The volume per atom, density and shortest interatomic distance of crystals that contain bismuth

The table lists the volume per atom, density and shortest interatomic distance of 7 crystals that contain bismuth, calculated with PBEsol in the unnamed plane-wave code.

| crystal | structure | volume per atom (Å³) | density (g/cm³) | shortest distance (Å) |
|---|---|---|---|---|
| Bi2SiO5 | Cmc2_1 | 13.84 | 7.89 | 1.62 |
| CoBi | CsCl type | 18.08 | 12.30 | 2.86 |
| CoBi3 | Pnma | 25.21 | 11.30 | 2.61 |
| Ba2TaBiO6 | C2/m | 15.52 | 8.14 | 1.99 |
| TlBiTe2 | R-3m | 33.75 | 8.22 | 3.14 |
| BiFeO3 | R3m | 13.14 | 7.91 | 1.94 |
| BiB | zinc blende | 20.30 | 8.99 | 2.36 |

The volume per atom ranges from 13.14 Å³ for BiFeO3 to 33.75 Å³ for TlBiTe2. Crystals with a larger shortest interatomic distance tend to have a larger volume per atom as well. A counterexample is CoBi, whose shortest interatomic distance of 2.86 Å is larger than the 2.61 Å of CoBi3, while its volume per atom, 18.08 Å³, is smaller than the 25.21 Å³ found for CoBi3. The mean volume per atom is 14.17 Å³ for the 3 crystals that contain oxygen and 24.34 Å³ for all others.